### Elastic constant C12, effective electron mass and effective hole mass for a set of crystals of three elements

For 11 crystals of three elements, elastic constant C12, effective electron mass and effective hole mass were computed at the AM05 level using VASP and are summarized in the table.

```
crystal,structure,C12 (GPa),electron mass (mₑ),hole mass (mₑ)
HfGeO4,I-4m2,102.5,0.530,3.7
Sr2SiO4,I4/mmm,89.7,0.532,1.1
SrMgO2,P4/mmm,67.2,0.273,1.0
ScH2F,P4/mmm,4.9,1.001,0.6
Be4Se3O,P-43m,63.8,0.377,0.5
SrMgS2,P4/mmm,44.1,0.195,0.4
KLi2Sb,Heusler,9.5,0.476,0.2
Zn3Te2Se,P3m1,34.0,0.094,0.2
CsPbI3,cubic perovskite,4.5,0.167,0.1
AlGa2As3,I-4m2,24.0,0.056,0.1
AlGa2Sb3,I-4m2,18.8,0.026,0.1
```

HfGeO4 has the highest elastic constant C12 in the table (102.5 GPa), and CsPbI3 has the lowest elastic constant C12 (4.5 GPa). In most cases the effective hole mass is larger where the elastic constant C12 is higher. Zn3Te2Se deviates from this trend: its elastic constant C12 (34.0 GPa) exceeds that of ScH2F (4.9 GPa), yet its effective hole mass (0.2 mₑ) is smaller than that of ScH2F (0.6 mₑ). For the subset of 4 crystals that contain oxygen, the mean elastic constant C12 is 80.8 GPa. For the remaining crystals it is 20.0 GPa.